### Computed density of states near the Fermi level, change in volume per atom and distance to the site's neighbours for point defects in crystals that contain copper

Listed below are 12 point defects in crystals that contain copper with their density of states near the Fermi level, change in volume per atom and distance to the site's neighbours, each worked out in VASP 6.6.1 with SCAN.

| crystal | crystal structure | defect | DOS within 0.4 eV of the Fermi level (states/eV per atom) | change in volume (%) | mean distance to neighbours (Å) |
|---|---|---|---|---|---|
| TlCu2Te2 | I4/mmm | Ni-doped, cell of 25 atoms | 0.337 | -0.64 | 2.6456 |
| Zr6CuBi2 | P-62m | 16.7% Hf | 0.714 | -0.81 | 3.1938 |
| Al2Cu | I4/mcm | 25% Pt | 0.333 | 2.40 | 2.5495 |
| CuSn | NiAs type | 25% Au | 0.309 | 5.34 | 2.7599 |
| Cu5AuSn6 | P-3m1 | 16.7% Sb | 0.335 | 0.89 | 2.7546 |
| Al3Cu5 | C2/m | Zn-doped, cell of 24 atoms | 0.267 | 0.64 | 2.6287 |
| MgZrCu2C2 | P4/mmm | 25% N | 0.390 | -1.78 | 1.8947 |
| Zr2CuSb3 | P-4m2 | 16.7% Si | 0.526 | -1.07 | 2.6888 |
| TiAlCu2 | Heusler | 25% V | 0.419 | -0.24 | 2.5953 |
| Al2CuIr | P4/mmm | 25% Zn | 0.249 | -0.16 | 2.5715 |
| ThCu2 | P6/mmm | 16.7% Co | 0.699 | -0.45 | 2.4620 |
| CuAuSnBi | P3m1 | Sb-doped, cell of 36 atoms | 0.352 | 0.24 | 2.8291 |

No crystal here goes above the density of states near the Fermi level of Zr6CuBi2 with 16.7% Hf, which is 0.714 states/eV per atom, or below that of Al2CuIr with 25% Zn, which is 0.249 states/eV per atom. A larger change in volume per atom mostly goes with a lower density of states near the Fermi level in this table, although the trend is not strict. Al2Cu with 25% Pt goes against this: its change in volume per atom is larger than that of Al2CuIr with 25% Zn (2.40 % against -0.16 %), yet its density of states near the Fermi level is higher (0.333 states/eV per atom against 0.249 states/eV per atom).